### Crystals of three elements: calculated Fermi velocity and density of states near the Fermi level

We calculated the Fermi velocity and density of states near the Fermi level of 9 crystals of three elements with AM05 as implemented in SIESTA 5.4.2, and the table that follows reports the values obtained. The crystal structures were taken from an earlier relaxation with PBE. The mean atomic mass is included for comparison. It follows from the formula and is not an outcome of the calculations.

| crystal | mean Fermi velocity (×10⁵ m/s) | DOS within 0.2 eV of the Fermi level (states/eV per atom) | mean atomic mass (u) |
|---|---|---|---|
| VNiSi (half-Heusler) | 1.30 | 1.37 | 45.9 |
| MnFe2Ge (Heusler) | 1.40 | 1.05 | 59.8 |
| MnGaCo2 (Heusler) | 1.87 | 0.62 | 60.6 |
| FeCoNi2 (I-4m2) | 2.46 | 1.10 | 58.0 |
| FeCoPd2 (I-4m2) | 2.54 | 1.11 | 81.9 |
| Ga2BiP (R3m) | 4.41 | 0.16 | 94.8 |
| TiTaB2 (R-3m) | 6.49 | 0.37 | 62.6 |
| NiSiGe (half-Heusler) | 7.79 | 0.34 | 53.1 |
| In2TeSe (P4/mmm) | 8.37 | 0.44 | 109.1 |

Within the table, In2TeSe has the highest Fermi velocity, at 8.37 ×10⁵ m/s, while VNiSi has the lowest, at 1.30 ×10⁵ m/s. Crystals with a higher density of states near the Fermi level tend to have a lower Fermi velocity, although the trend is not strict.

An exception to the trend appears when In2TeSe is compared with Ga2BiP. The density of states near the Fermi level of In2TeSe, 0.44 states/eV per atom, is higher than that of Ga2BiP, 0.16 states/eV per atom, and still its Fermi velocity is higher, 8.37 ×10⁵ m/s against 4.41 ×10⁵ m/s. Splitting the table into the 3 crystals that contain iron and the rest, we obtain mean Fermi velocity values of 2.13 ×10⁵ m/s and 5.04 ×10⁵ m/s, respectively.